## Density of states near the Fermi level and work function computed for films with (001) faces

For 14 films with (001) faces I have put together the density of states near the Fermi level and work function below. None of these numbers are measured. They come from WC calculations run in GPAW 26.7.0. Before these calculations, the structures were relaxed with PBE, which is a different method from the one used for the values here.

| crystal | crystal structure | film | DOS within 0.2 eV of the Fermi level (states/eV per atom) | work function (eV) |
|---|---|---|---|---|
| AlCo(001) | P2_13 | 9.2 Å | 1.213 | 4.577 |
| Co(001) | fcc | 15.8 Å | 1.195 | 4.724 |
| Fe(001) | – | 7 Å, Fe at the surface | 1.177 | 3.428 |
| Fe3Co2(001) | – | 7 Å, Co at the surface | 1.032 | 3.445 |
| Mo(001) | bcc | 9.5 Å | 0.997 | 3.913 |
| TiSi(001) | Pnma | 10.0 Å | 0.866 | 4.110 |
| LiCoAs(001) | P4/nmm | 12.3 Å | 0.792 | 2.908 |
| CaAg(001) | Cmcm | 9.4 Å | 0.577 | 3.167 |
| Ga4Ni3(001) | C2/m | 9.3 Å | 0.542 | 4.459 |
| NiCu4(001) | – | 11 Å, Cu at the surface | 0.505 | 4.538 |
| NiCu3Ag(001) | – | 11 Å, Ag at the surface | 0.490 | 4.301 |
| Al5Cd(001) | P2/m | 7.2 Å | 0.463 | 4.034 |
| AlNiCu3(001) | – | 11 Å, Al at the surface | 0.443 | 4.443 |
| YSb(001) | rock salt | 18.6 Å | 0.119 | 4.226 |

In this table the density of states near the Fermi level and the work function show no clear relation to each other. Averaged over the 4 crystals that contain cobalt, the density of states near the Fermi level is 1.058 states/eV per atom. For the remaining crystals the mean is 0.618 states/eV per atom.